PBE calculations performed in CP2K 2026.2 provide the band gap and effective electron mass of the 6 crystals that contain silicon collected here. Prior to these calculations, all structures were relaxed with PBEsol.

\begin{tabular}{lrr}
\hline
crystal & band gap (eV) & electron mass (mₑ) \\
\hline
WSiO5 (Pm) & 2.7 & 2.424 \\
LuScSi2O7 (C2) & 4.8 & 2.282 \\
Hf3SiO8 (I-42m) & 4.7 & 1.337 \\
Si3GeO8 (C2) & 4.9 & 0.655 \\
Hf2SiGeO8 (I-4m2) & 4.9 & 0.602 \\
Ba6SiSnO10 (I-42m) & 1.9 & 0.556 \\
\hline
\end{tabular}

Neither a rising nor a falling trend of the band gap with the effective electron mass can be identified in these data.